This table gives calculated values of the substitution energy and change in volume per atom for 8 nickel-doped crystals. The calculations used PBEsol and were carried out in the unnamed plane-wave code.

| crystal | crystal structure | defect | substitution energy (eV) | change in volume (%) |
|---|---|---|---|---|
| VWN2 | Imm2 | Ni-doped, cell of 32 atoms | 2.61 | 0.10 |
| Y3Pd4 | R-3 | Ni-doped, cell of 28 atoms | 1.12 | -0.52 |
| Cu3AsS4 | Pmn2_1 | Ni-doped, cell of 32 atoms | 0.06 | -0.44 |
| Co3W | P6_3/mmc | Ni-doped, cell of 24 atoms | 0.04 | 0.13 |
| PbSe | rock salt | Ni-doped, cell of 32 atoms | 2.16 | -1.13 |
| Ti2PdPt9 | P4/mmm | Ni-doped, cell of 24 atoms | 0.42 | -1.12 |
| TaCo3 | Cu3Au type | Ni-doped, cell of 32 atoms | -0.13 | 0.11 |
| TiCoMo | Ima2 | Ni-doped, cell of 24 atoms | -0.01 | 0.15 |

In general, the substitution energy tends to be lower where the change in volume per atom is larger. Ni-doped VWN2 and Ni-doped Ti2PdPt9 do not follow the tendency. The change in volume per atom is 0.10 % for Ni-doped VWN2 and -1.12 % for Ni-doped Ti2PdPt9, so larger for Ni-doped VWN2, while the substitution energy of Ni-doped VWN2 (2.61 eV) is higher than that of Ni-doped Ti2PdPt9 (0.42 eV). The change in volume per atom ranges from -1.13 % for Ni-doped PbSe to 0.15 % for Ni-doped TiCoMo.